## Table of computed surface energy, ionisation energy and minimum direct gap for films with (100) faces

We report the surface energy, ionisation energy and minimum direct gap of 7 films with (100) faces. Every value results from a calculation with PBEsol in GPAW.

```
crystal        crystal structure    film  surface energy (J/m²)  ionisation energy (eV)  minimum direct gap (eV)
SrCdSbF(100)              P4/nmm   8.9 Å                    0.6                   3.084                      0.6
Si5Ge2C3(100)                 C2  15.3 Å                    1.8                   4.715                      0.5
Sc2GeTe4(100)              I-4m2   5.9 Å                    0.3                   4.938                      1.1
Sr2MgWO6(100)               I4/m  11.1 Å                    1.4                   5.471                      1.9
Zn2SeS(100)               Pmn2_1   7.8 Å                    0.4                   6.011                      2.4
K2MgCl4(100)              I4/mmm   7.4 Å                    0.2                   6.041                      4.6
CdSO4(100)                Pmn2_1   6.5 Å                    0.4                   7.661                      3.4
```

The ionisation energy and the minimum direct gap follow a common trend: where the ionisation energy is higher, the minimum direct gap is usually larger too. The trend does not hold for Si5Ge2C3(100) and SrCdSbF(100). Although the ionisation energy of Si5Ge2C3(100) is higher (4.715 eV against 3.084 eV), its minimum direct gap is smaller (0.5 eV against 0.6 eV). K2MgCl4(100) has the largest minimum direct gap in the table (4.6 eV), and Si5Ge2C3(100) has the smallest minimum direct gap (0.5 eV). The minimum direct gap separates Zn2SeS(100) (2.4 eV) from K2MgCl4(100) (4.6 eV), even though their ionisation energy nearly matches (6.011 eV and 6.041 eV).